**Calculated values of mean nearest-neighbour distance and density for crystals of space group P-6m2 that contain antimony**

Using CP2K 2026.2, LDA calculations were carried out for 7 crystals of space group P-6m2 that contain antimony. The table holds their calculated mean nearest-neighbour distance and density. Mean atomic masses were taken from the chemical formulas, not from the calculations.

| crystal | mean nearest-neighbour distance (Å) | density (g/cm³) | mean atomic mass (u) |
|---|---|---|---|
| B4SbN3 | 1.70 | 3.5 | 25.88 |
| B3SbN2 | 1.77 | 3.7 | 30.37 |
| BSb | 2.12 | 5.0 | 66.28 |
| CaZnGeSb2 | 2.74 | 5.2 | 84.32 |
| AlB2Sb3 | 2.22 | 5.3 | 68.98 |
| YSbTe4 | 3.04 | 6.3 | 120.18 |
| BiSbTe4 | 3.11 | 7.4 | 140.19 |

The mean nearest-neighbour distance was largest for BiSbTe4, with 3.11 Å, and smallest for B4SbN3, with 1.70 Å. Sorted by the mean nearest-neighbour distance, the crystals stood in exactly the same order as sorted by the mean atomic mass, without exception.